Work function and maximum atomic spin moment across films that contain iron

Below are the work function and maximum atomic spin moment of 14 films that contain iron, all computed with LDA using GPAW 26.7.0. Relaxation of the structures was done earlier with PBEsol, not with the method used here.

| crystal | crystal structure | film | work function (eV) | max. spin moment of an atom (μB) |
|---|---|---|---|---|
| FeCo3(001) | C2/c | 4.0 Å | 3.9 | 2.538 |
| Fe3Co(010) | Cmmm | 4.0 Å | 4.1 | 2.590 |
| RbFe2As2(101) | I4/mmm | 10.7 Å | 4.2 | 1.990 |
| BaFe2AsP(100) | I4mm | 3.8 Å | 4.5 | 1.916 |
| TiMnFe2Sb2(110) | – | 8 Å, Mn at the surface | 4.6 | 2.827 |
| FeTe(11-20) | NiAs type | 6.0 Å | 4.8 | 1.621 |
| FeSe(10-10) | NiAs type | 12.9 Å | 4.9 | 2.014 |
| LiFe6Ge4(0001) | R-3m | 6.4 Å | 4.9 | 1.731 |
| Fe2CoPd(110) | P4/mmm | 5.7 Å | 5.1 | 2.860 |
| FeCoMoB4(001) | – | 12 Å, Fe at the surface | 5.1 | 1.224 |
| FeCo(001) | – | 8 Å, Fe at the surface | 5.2 | 2.489 |
| FePt(110) | P4/mmm | 3.8 Å | 5.4 | 2.923 |
| FeCo2NiB4(010) | – | 8 Å, Ni at the surface | 5.4 | 0.837 |
| FeCo2Pt(110) | – | 8 Å, Pt at the surface | 5.6 | 2.654 |

- In this table, maximum atomic spin moment and work function show no clear relation.
- FePt(110) has the largest maximum atomic spin moment in the table, 2.923 μB, and FeCo2NiB4(010) the smallest maximum atomic spin moment, 0.837 μB.
- Similar maximum atomic spin moment does not mean similar work function: FeCo3(001) and FeCo(001) have 2.538 μB and 2.489 μB, but 3.9 eV and 5.2 eV.